For 13 crystals that contain sulfur, the mean nearest-neighbour distance, formation energy and density were calculated in VASP at the PBEsol level and are listed in the table.

| crystal | mean nearest-neighbour distance (Å) | formation energy (eV/atom) | density (g/cm³) |
|---|---|---|---|
| GeSn4Te2S3 (Cm) | 2.856 | −0.3312 | 5.84 |
| Cd2Hg3Se2S3 (R3m) | 2.572 | −0.3468 | 6.74 |
| RuSiS4 (Cmmm) | 2.286 | −0.3493 | 4.25 |
| Zn2CdHg2PbS6 (P1) | 2.442 | −0.4039 | 6.89 |
| ZnSnS2 (Pmm2) | 2.544 | −0.4064 | 5.00 |
| CdPb3Se3S (R3m) | 2.931 | −0.5216 | 7.97 |
| ScTlAg2S4 (I-4) | 2.473 | −0.6111 | 5.12 |
| MgCd4HgSeS5 (Cm) | 2.509 | −0.6568 | 5.04 |
| MgBeHgS3 (P3m1) | 2.293 | −0.7763 | 4.46 |
| Al3GaCd2S8 (C2) | 2.301 | −0.9031 | 3.39 |
| Li3SbS3 (R-3) | 2.466 | −0.9420 | 2.90 |
| CaCuSO (Pmmm) | 2.228 | −1.2435 | 3.93 |
| ScZr3S4 (Pm-3m) | 2.583 | −1.6392 | 5.38 |

Across the table the density ranges from 2.90 g/cm³ for Li3SbS3 to 7.97 g/cm³ for CdPb3Se3S. The mean nearest-neighbour distance and the density tend to rise together: where the mean nearest-neighbour distance is larger, the density is usually higher. ZnSnS2 goes against this tendency. Its mean nearest-neighbour distance is larger than that of Zn2CdHg2PbS6 (2.544 Å against 2.442 Å), yet its density is lower (5.00 g/cm³ against 6.89 g/cm³). Li3SbS3 and RuSiS4 form a further exception. Li3SbS3's mean nearest-neighbour distance is larger, at 2.466 Å against 2.286 Å, and still its density is lower: 2.90 g/cm³ against 4.25 g/cm³ for RuSiS4. Averaged over the 3 crystals that contain selenium, the density is 6.58 g/cm³. For the rest it is 4.72 g/cm³. The mean nearest-neighbour distance hardly separates ScTlAg2S4 (2.473 Å) from Li3SbS3 (2.466 Å). The density does, at 5.12 g/cm³ against 2.90 g/cm³.